## Crystals that contain silicon: formation energy, mean nearest-neighbour distance and density

Calculated formation energy, mean nearest-neighbour distance and density for 10 crystals that contain silicon. Method: PET-OMat-S. Code: UPET 0.3.1. Mean atomic mass is not a calculated result. It follows from the formula.

| crystal | formation energy (eV/atom) | mean nearest-neighbour distance (Å) | density (g/cm³) | mean atomic mass (u) |
|---|---|---|---|---|
| SiGe5N8 (Pm) | -0.27 | 1.8194 | 4.8 | 35.9 |
| Si5SnC6 (P31m) | -0.06 | 1.9153 | 4.0 | 27.6 |
| Si3Ge2SnC2 (Pm) | 0.21 | 2.0894 | 4.8 | 46.5 |
| Ti2NbSiC2 (P-6m2) | -0.78 | 2.2407 | 5.3 | 40.1 |
| Nb2SiC (R-3m) | -0.41 | 2.3396 | 6.5 | 56.5 |
| MnIrSi (Pnma) | -0.55 | 2.4346 | 10.9 | 91.7 |
| TiMoSi2 (P-6m2) | -0.37 | 2.5722 | 5.5 | 50.0 |
| W2SiGe (Pmmm) | 0.35 | 2.5871 | 12.7 | 117.1 |
| Ta4V6GaSi (P-3m1) | -0.26 | 2.5932 | 10.4 | 93.9 |
| SiSn3 (P6_3mc) | 0.12 | 2.6932 | 4.9 | 96.1 |

SiSn3 has the largest mean nearest-neighbour distance in the table, 2.6932 Å. SiGe5N8 has the smallest, 1.8194 Å. Where the mean nearest-neighbour distance is larger, the mean atomic mass is mostly higher as well.

Si5SnC6 is an exception with respect to SiGe5N8. Its mean nearest-neighbour distance is larger (1.9153 Å against 1.8194 Å), but its mean atomic mass is lower (27.6 u against 35.9 u). TiMoSi2 and Ta4V6GaSi have nearly the same mean nearest-neighbour distance (2.5722 Å and 2.5932 Å). Their mean atomic masses differ clearly: 50.0 u and 93.9 u.